## Crystals that contain sulfur, band gap, volume per atom, density and maximum zone-centre phonon frequency without LO shift

We calculated band gap, volume per atom, density and maximum zone-centre phonon frequency without LO shift for 6 crystals that contain sulfur with r2SCAN, running the unnamed code. The values follow.

| crystal | structure | band gap (eV) | volume per atom (Å³) | density (g/cm³) | max. phonon at Γ, no LO shift (cm⁻¹) |
|---|---|---|---|---|---|
| Hg5Te2S3 | R3m | 0.0 | 29.682 | 7.577 | 266.0 |
| Cr2S3 | R-3 | 0.8 | 17.220 | 3.861 | 364.1 |
| AuCSN | R3m | 1.4 | 21.209 | 4.992 | 2190.6 |
| Hg3S2Cl2 | I2_13 | 2.4 | 26.479 | 6.601 | 311.3 |
| Ba5SeS4 | C2/m | 2.5 | 33.846 | 4.385 | 214.1 |
| KInS2 | I4/mcm | 2.7 | 25.628 | 3.532 | 341.6 |

- Where the volume per atom is larger, the maximum zone-centre phonon frequency without LO shift is mostly lower.
- An exception is AuCSN. Its volume per atom, 21.209 Å³, is larger than that of Cr2S3, 17.220 Å³, but its maximum zone-centre phonon frequency without LO shift, 2190.6 cm⁻¹, is higher than the 364.1 cm⁻¹ of Cr2S3.
- AuCSN has the highest maximum zone-centre phonon frequency without LO shift in the table, 2190.6 cm⁻¹. The lowest belongs to Ba5SeS4, with 214.1 cm⁻¹.